Listed below are 7 crystals that contain iron together with their formation energy and maximum zone-centre phonon frequency without LO shift. These values were obtained from calculations with PBEsol performed in VASP.

```json
[
  {"crystal": "SrMgFeH6", "structure": "F-43m", "formation energy (eV/atom)": -0.4216, "max. phonon at Γ, no LO shift (cm⁻¹)": 1755.02},
  {"crystal": "CrFeB4", "structure": "P-6m2", "formation energy (eV/atom)": -0.3111, "max. phonon at Γ, no LO shift (cm⁻¹)": 771.92},
  {"crystal": "LiTiFePt", "structure": "F-43m", "formation energy (eV/atom)": -0.3660, "max. phonon at Γ, no LO shift (cm⁻¹)": 472.48},
  {"crystal": "MnFeCoNi", "structure": "P4mm", "formation energy (eV/atom)": 0.0026, "max. phonon at Γ, no LO shift (cm⁻¹)": 292.52},
  {"crystal": "FeSb2", "structure": "Pnnm", "formation energy (eV/atom)": -0.1040, "max. phonon at Γ, no LO shift (cm⁻¹)": 290.57},
  {"crystal": "FeSbI", "structure": "Pmn2_1", "formation energy (eV/atom)": -0.0929, "max. phonon at Γ, no LO shift (cm⁻¹)": 263.28},
  {"crystal": "FeRu", "structure": "CsCl type", "formation energy (eV/atom)": 0.2088, "max. phonon at Γ, no LO shift (cm⁻¹)": 196.52}
]
```

The highest formation energy in the table was found for FeRu (0.2088 eV/atom), the lowest for SrMgFeH6 (−0.4216 eV/atom). Crystals with a higher formation energy generally had a lower maximum zone-centre phonon frequency without LO shift. An exception to this tendency was CrFeB4: its formation energy was higher than that of LiTiFePt (−0.3111 eV/atom against −0.3660 eV/atom), yet its maximum zone-centre phonon frequency without LO shift was higher (771.92 cm⁻¹ against 472.48 cm⁻¹).